### Calculated electronic permittivity, effective hole mass and minimum direct gap of crystals of space group Immm

Using the unnamed code and r2SCAN, we obtained the electronic permittivity, effective hole mass and minimum direct gap of 7 crystals of space group Immm, listed in the table that follows.

| crystal | electronic relative permittivity | hole mass (mₑ) | minimum direct gap (eV) |
|---|---|---|---|
| Hf3SnO8 | 4.28 | 1.9 | 3.413 |
| HfTiGe2O8 | 4.85 | 1.7 | 2.015 |
| Ti2SiGeO8 | 5.26 | 1.7 | 1.621 |
| Si3SnO8 | 3.48 | 1.4 | 4.563 |
| SrCa2O3 | 3.53 | 1.2 | 3.377 |
| SrZn2O3 | 4.14 | 1.0 | 2.533 |
| Mg2SnS3 | 9.43 | 0.2 | 1.343 |

On the whole, the electronic permittivity falls as the minimum direct gap rises. One departure concerns Hf3SnO8 and SrCa2O3. With 3.413 eV, Hf3SnO8 has a larger minimum direct gap than SrCa2O3 with 3.377 eV, but its electronic permittivity is higher: 4.28 compared with 3.53. The minimum direct gap ranges from 1.343 eV for Mg2SnS3 to 4.563 eV for Si3SnO8.